For this part of the report, 13 crystals that contain tellurium were calculated with LDA in SIESTA, and their mean nearest-neighbour distance and density are given in the table. Unlike the other columns, the mean atomic mass did not come from the calculations, since it follows from the formula alone.

| crystal | mean nearest-neighbour distance (Å) | density (g/cm³) | mean atomic mass (u) |
|---|---|---|---|
| Mg3CdTe4 (P-43m) | 2.77 | 4.4 | 87.0 |
| Cd2TeS (P3m1) | 2.57 | 5.6 | 96.1 |
| ZrTeSe (C2/m) | 2.72 | 6.4 | 99.3 |
| Sn4Te2SeS (Pm) | 2.82 | 6.3 | 105.1 |
| Nb2Bi2TeSe7 (Pm) | 2.63 | 6.8 | 107.0 |
| ZrTe (NiAs type) | 2.89 | 7.9 | 109.4 |
| Zn2Hg2TeSe3 (Pm) | 2.53 | 7.0 | 112.1 |
| TiReMo2Te8 (P-6m2) | 2.72 | 8.1 | 120.6 |
| Os2TeSe3 (P3m1) | 2.53 | 9.8 | 124.2 |
| Ir2TeSe3 (P3m1) | 2.54 | 10.0 | 124.8 |
| HfTeSe (C2/m) | 2.69 | 8.4 | 128.4 |
| SnPbTeSe (P4/nmm) | 3.01 | 7.5 | 133.1 |
| HgCdTe2 (P3m1) | 2.79 | 7.0 | 142.1 |

The density ranged from 4.4 g/cm³ for Mg3CdTe4 to 10.0 g/cm³ for Ir2TeSe3. When the crystals were compared, those with a higher density mostly also had a higher mean atomic mass.

The trend was broken by Os2TeSe3 and HgCdTe2: although the density of Os2TeSe3 (9.8 g/cm³) was higher than that of HgCdTe2 (7.0 g/cm³), its mean atomic mass (124.2 u) was lower than that of HgCdTe2 (142.1 u). HgCdTe2 was the less dense of the two despite its heavier atoms. This was because its volume per atom, 33.51 Å³, was larger than that of Os2TeSe3, 21.06 Å³. For the 3 crystals that contain cadmium, the mean density came to 5.7 g/cm³, compared with 7.8 g/cm³ for all the others.